# Maximum shift of a host atom and outward shift of the neighbours of iron vacancies from calculation

Calculations with PET-OMat-S in UPET 0.3.1 supplied the maximum shift of a host atom and outward shift of the neighbours shown here for 15 iron vacancies.

| crystal | crystal structure | defect | max. shift of a host atom (Å) | mean outward shift of neighbours (Å) |
|---|---|---|---|---|
| BaAl9Fe2 | P6/mmm | Fe vacancy, cell of 23 atoms | 0.100 | 0.002 |
| Fe3Ge | Cu3Au type | Fe vacancy, cell of 31 atoms | 0.043 | -0.033 |
| FeBO3 | R-3c | Fe vacancy, cell of 39 atoms | 0.239 | 0.193 |
| LiLa2FeO6 | R-3 | Fe vacancy, cell of 39 atoms | 0.254 | 0.102 |
| ZrHfFe4 | P-6m2 | Fe vacancy (site 3 of 3), cell of 35 atoms | 0.027 | -0.014 |
| FePt | R-3m | Fe vacancy, cell of 31 atoms | 0.033 | -0.001 |
| Fe6AuPt | P4/mmm | Fe vacancy (next to 8 Fe and 4 Pt), cell of 31 atoms | 0.050 | -0.038 |
| FeNi6Pt | P4/mmm | Fe vacancy, cell of 31 atoms | 0.032 | -0.021 |
| NbFeB | P-62m | Fe vacancy, cell of 26 atoms | 0.114 | -0.004 |
| FePd | R-3m | Fe vacancy, cell of 31 atoms | 0.053 | 0.005 |
| LaFeSi | P4/nmm | Fe vacancy, cell of 23 atoms | 0.104 | -0.065 |
| TaFe2 | cubic Laves | Fe vacancy, cell of 23 atoms | 0.082 | -0.077 |
| ZrFe2 | cubic Laves | Fe vacancy, cell of 23 atoms | 0.017 | -0.002 |
| Fe2B | I4/mcm | Fe vacancy, cell of 23 atoms | 0.137 | -0.029 |
| Fe3Sn | Fm-3m | Fe vacancy (next to 4 Fe and 4 Sn), cell of 31 atoms | 0.219 | -0.091 |

Among all entries, the Fe vacancy in FeBO3 shows the largest outward shift of the neighbours (0.193 Å) and the Fe vacancy in Fe3Sn the smallest (-0.091 Å). In this set, knowing the maximum shift of a host atom of a crystal says little about its outward shift of the neighbours. Splitting the table, the 3 crystals that contain boron average 0.053 Å in outward shift of the neighbours, while the others average -0.019 Å.